**Results for films that contain selenium: surface energy and mean nearest-neighbour distance**

Below are surface energy and mean nearest-neighbour distance for 11 films that contain selenium, as obtained from calculations with PBEsol in GPAW.

```
crystal          crystal structure    film  surface energy (J/m²)  mean nearest-neighbour distance (Å)
Te2Se(100)                      C2  18.0 Å                   0.23                               2.6636
NaInSe2(11-20)                R-3m   4.0 Å                   0.25                               2.6675
HgGeSe2(100)                Pmn2_1   7.8 Å                   0.35                               2.4371
Te11Se(001)                     C2  11.8 Å                   0.41                               2.9402
Sn3Te2Se(10-10)              P-3m1  11.4 Å                   0.41                               2.9270
CaSe(001)                rock salt   8.8 Å                   0.43                               2.9011
CsYHgSe3(110)                 Cmcm   4.1 Å                   0.47                               2.7290
TlBiTeSe(11-20)                R3m   6.6 Å                   0.48                               2.8287
Rb2CaHfSe4(010)               C2/m   6.1 Å                   0.54                               2.7959
Zn2BeSeS2(010)                Imm2  22.2 Å                   0.56                               2.1888
Sc2SeC(11-20)                  R3m   5.6 Å                   0.82                               2.2030
```

The highest surface energy in the table belongs to Sc2SeC(11-20) (0.82 J/m²), the lowest to Te2Se(100) (0.23 J/m²). In this table, mean nearest-neighbour distance and surface energy appear unrelated. Similar mean nearest-neighbour distance does not imply similar surface energy: Zn2BeSeS2(010) (2.1888 Å, 0.56 J/m²) and Sc2SeC(11-20) (2.2030 Å, 0.82 J/m²) are an example.